For 8 crystals of space group I4/mcm, the density and volume per atom were calculated with r2SCAN, using GPAW, and are collected in the table below.

| crystal | density (g/cm³) | volume per atom (Å³) |
|---|---|---|
| InTlTe2 | 7.058 | 33.8 |
| YTlSe2 | 6.258 | 29.9 |
| InTe | 6.107 | 33.0 |
| BePbS2 | 6.027 | 19.3 |
| InSe | 5.734 | 28.1 |
| InS | 4.798 | 25.4 |
| KBrF4 | 3.072 | 17.6 |
| KN3 | 1.207 | 27.9 |

On the whole, the density and the volume per atom rise together: where the density is higher, the volume per atom is mostly larger too. Not every pair follows the tendency. BePbS2 has the higher density (6.027 g/cm³, compared with 1.207 g/cm³ for KN3), yet its volume per atom is smaller (19.3 Å³, compared with 27.9 Å³). We use the relation density = mean atomic mass / volume per atom. For masses in u and volumes in Å³, the result is multiplied by 1.6605 to obtain g/cm³.